**A table of crystals of three elements with their mean nearest-neighbour distance, Fermi velocity and density of states near the Fermi level**

We consider 6 crystals of three elements. Their mean nearest-neighbour distance, Fermi velocity and density of states near the Fermi level, given in the table, are results of vdW-DF calculations carried out in SIESTA.

```
crystal	mean nearest-neighbour distance (Å)	mean Fermi velocity (×10⁵ m/s)	DOS within 0.2 eV of the Fermi level (states/eV per atom)
HfNbC2 (P4/mmm)	2.296	6.724	0.32
ZrNbC2 (P4/mmm)	2.310	6.405	0.33
TaW2Mo (Pmmm)	2.795	7.285	0.43
TaW2Mo (F-43m)	2.799	7.468	0.45
LaAgAu (P-6m2)	3.010	4.266	0.85
TiTaW2 (Pmmm)	2.794	4.256	1.31
```

On the whole, crystals with a higher density of states near the Fermi level also have a larger mean nearest-neighbour distance. The tendency does not hold in every case. Compare TiTaW2 and TaW2Mo (F-43m): the former has the higher density of states near the Fermi level (1.31 states/eV per atom against 0.45 states/eV per atom), but its mean nearest-neighbour distance is smaller (2.794 Å against 2.799 Å).